Using the unnamed code with PBEsol, we obtained the volume per atom, elastic constant C33, maximum zone-centre phonon frequency without LO shift and density of 11 crystals that contain magnesium, listed below.

| crystal | structure | volume per atom (Å³) | C33 (GPa) | max. phonon at Γ, no LO shift (cm⁻¹) | density (g/cm³) |
|---|---|---|---|---|---|
| MgCoNi2C | P4/mmm | 10.587 | 435.0 | 666.11 | 6.670 |
| MgHfN2 | P3m1 | 12.324 | 362.3 | 677.42 | 7.775 |
| Mg2SiSnO6 | R3 | 10.008 | 257.4 | 690.60 | 4.835 |
| MgGa3Ni4 | R-3m | 12.190 | 256.7 | 324.55 | 7.973 |
| MgZn4O5 | I-4m2 | 11.786 | 161.2 | 601.79 | 5.154 |
| MgZn3TeS3 | P3m1 | 22.119 | 113.5 | 362.06 | 4.169 |
| MgZnCd2S4 | P3m1 | 22.762 | 107.1 | 367.02 | 4.037 |
| Mg2Zn2TeS3 | P3m1 | 23.015 | 106.1 | 387.47 | 3.636 |
| MgSn2P2 | R-3m | 21.830 | 80.0 | 273.85 | 4.924 |
| Mg2VGaP4 | I-4 | 21.789 | 76.4 | 420.28 | 2.793 |
| MgGaInSe4 | R3m | 25.257 | 61.0 | 319.22 | 4.928 |

Crystals with a larger volume per atom tend to have a lower elastic constant C33. For MgZnCd2S4 and Mg2VGaP4 the pattern is reversed: MgZnCd2S4 leads in volume per atom (22.762 Å³ against 21.789 Å³), yet its elastic constant C33 is higher (107.1 GPa against 76.4 GPa).